# Crystals of space group P3m1 and their computed effective hole mass, elastic constant C44, elastic constant C12 and elastic constant C33

The table lists effective hole mass, elastic constant C44, elastic constant C12 and elastic constant C33 for 12 crystals of space group P3m1. All values were calculated with PBE in VASP 6.6.1.

| crystal | hole mass (mₑ) | C44 (GPa) | C12 (GPa) | C33 (GPa) |
|---|---|---|---|---|
| MgZn2CdTe4 | 0.247 | 12.9 | 28 | 74 |
| Zn3CdTe4 | 0.216 | 15.8 | 30 | 81 |
| InAgPCl | 0.199 | 12.4 | 32 | 70 |
| Zn2CdHgS4 | 0.300 | 18.7 | 44 | 113 |
| Zn2Cd2SeS3 | 0.319 | 18.6 | 44 | 106 |
| Al2Ga3InP6 | 0.322 | 39.5 | 44 | 155 |
| CaBe2CS | 0.500 | 60.7 | 46 | 200 |
| Al2InP3 | 0.298 | 35.7 | 47 | 147 |
| GaAlP2 | 0.315 | 39.2 | 52 | 172 |
| Si5SnC6 | 0.607 | 128.1 | 95 | 486 |
| Ga3InN4 | 0.420 | 69.8 | 98 | 322 |
| YScGaN3 | 0.628 | 69.0 | 131 | 360 |

YScGaN3 has the largest effective hole mass in the table, at 0.628 mₑ. InAgPCl has the smallest, at 0.199 mₑ. The effective hole mass and the elastic constant C33 tend to rise together. One exception involves Zn2Cd2SeS3 and Al2InP3. Of the two, Zn2Cd2SeS3 has the larger effective hole mass, 0.319 mₑ to 0.298 mₑ. Its elastic constant C33, at 106 GPa, is lower than the 147 GPa of Al2InP3.